## A table of calculated band gap, mean nearest-neighbour distance and layer spacing for sheets that contain indium

We calculated the band gap, mean nearest-neighbour distance and layer spacing of 9 sheets that contain indium with PBE+D3(BJ), using GPAW 26.7.0, and collected the results in the table below.

| crystal | form | band gap (eV) | mean nearest-neighbour distance (Å) | layer spacing (Å) |
|---|---|---|---|---|
| AlInO3 | turned 180°, O over Al | 0.00 | 1.98 | 7.30 |
| InPN2 | turned 180°, N over N | 0.00 | 1.81 | 7.13 |
| In2BiSb | 2 layers | 0.00 | 3.01 | 5.07 |
| ScInSe3 | 3 layers | 0.00 | 2.59 | 9.65 |
| In2Te3 | parallel, Te over In | 0.00 | 2.93 | 9.73 |
| InSb3Te6 | 2 layers | 0.19 | 2.98 | 9.95 |
| In2TeSe | 3 layers | 0.54 | 2.75 | 8.49 |
| GaInTe2 | turned 180°, Te over Te | 1.13 | 2.69 | 9.39 |
| InTeI | 2 layers | 1.83 | 2.77 | 7.11 |

We found no systematic connection between the band gap and the mean nearest-neighbour distance here. Among these crystals, the mean nearest-neighbour distance was largest for In2BiSb, with 3.01 Å, and smallest for InPN2, with 1.81 Å.